For each of 15 films that contain nitrogen, the table shows the work function and density of states near the Fermi level. These are calculated values (PBE, Quantum ESPRESSO).

```
crystal,crystal structure,film,work function (eV),DOS within 0.2 eV of the Fermi level (states/eV per atom)
Nb5CN4(001),I4/m,6.6 Å,3.2,0.636
ZrTaCN(11-20),P3m1,9.4 Å,3.7,0.431
Hf4CN(100),Cmmm,7.6 Å,3.7,0.834
Zr2NbN3(10-10),–,"8 Å, Nb at the surface",3.5,0.409
Ta4N5(001),I4/m,8.6 Å,3.1,0.356
ZrHfCN(110),P4/mmm,9.2 Å,3.0,0.201
FeCoN(100),Pmn2_1,5.6 Å,4.6,1.095
Zr3HfNb2C3N3(10-10),P31m,14.3 Å,3.5,0.388
Hf5CN4(110),I4/m,10.2 Å,2.7,0.338
TiMoN2(11-20),P-6m2,7.2 Å,4.0,0.670
TaNb5N6(10-10),P-62m,13.3 Å,4.1,0.404
HfTi2N3(001),Immm,13.9 Å,3.3,0.387
Ti5C2N3(010),Immm,4.3 Å,3.1,0.416
TaNb2N3(11-20),–,"9 Å, Ta at the surface",4.5,0.570
TiMo3CN(100),Imm2,4.3 Å,3.9,0.707
```

By work function, FeCoN(100) comes out on top with 4.6 eV and Hf5CN4(110) at the bottom with 2.7 eV. The density of states near the Fermi level mostly goes up with the work function. TaNb5N6(10-10) and Nb5CN4(001) go against this. TaNb5N6(10-10) has the larger work function (4.1 eV against 3.2 eV), yet its density of states near the Fermi level is lower (0.404 states/eV per atom against 0.636 states/eV per atom). Likewise, TaNb2N3(11-20) has a larger work function than Hf4CN(100), at 4.5 eV against 3.7 eV, and still a lower density of states near the Fermi level, at 0.570 states/eV per atom against 0.834 states/eV per atom. The mean work function is 3.2 eV among the 5 crystals that contain hafnium and 3.8 eV among the others.